Computed mean nearest-neighbour distance and surface energy across films with (001) faces that contain oxygen

Using LAMMPS and rigid-ion Morse, we calculated the mean nearest-neighbour distance and surface energy of 12 films with (001) faces that contain oxygen, and the table that follows lists them for each crystal.

| crystal | crystal structure | film | mean nearest-neighbour distance (Å) | surface energy (J/m²) |
|---|---|---|---|---|
| CaO(001) | rock salt | 11.9 Å | 2.387 | 0.814 |
| Ba2SnO4(001) | I4/mmm | 6.6 Å | 2.296 | 0.619 |
| SrZrO3(001) | Pnma | 8.7 Å | 2.152 | 1.856 |
| Sr2TiO4(001) | I4/mmm | 12.5 Å | 2.151 | 0.679 |
| MgO(001) | rock salt | 12.8 Å | 2.116 | 1.109 |
| Mg4ZnO5(001) | Immm | 22.6 Å | 2.087 | 2.036 |
| MgZn2O3(001) | Immm | 13.5 Å | 2.051 | 1.980 |
| MgSn2O5(001) | Cmcm | 15.3 Å | 1.972 | 1.996 |
| GeSnO4(001) | P-42_1m | 18.3 Å | 1.904 | 2.827 |
| MgTiO3(001) | C2/m | 5.9 Å | 1.889 | 1.063 |
| ScAlO3(001) | C2/m | 11.5 Å | 1.786 | 2.261 |
| Al2O3(001) | C2/m | 16.4 Å | 1.724 | 2.472 |

The mean nearest-neighbour distance is largest for CaO(001), at 2.387 Å, and smallest for Al2O3(001), at 1.724 Å. On the whole, the mean nearest-neighbour distance falls as the surface energy rises: where the surface energy is higher, the mean nearest-neighbour distance is usually smaller. Not every pair follows the trend. Compare Mg4ZnO5(001) and MgTiO3(001): the surface energy is 2.036 J/m² for Mg4ZnO5(001) and 1.063 J/m² for MgTiO3(001), while the mean nearest-neighbour distance is 2.087 Å and 1.889 Å, so here the mean nearest-neighbour distance is larger for the crystal whose surface energy is higher.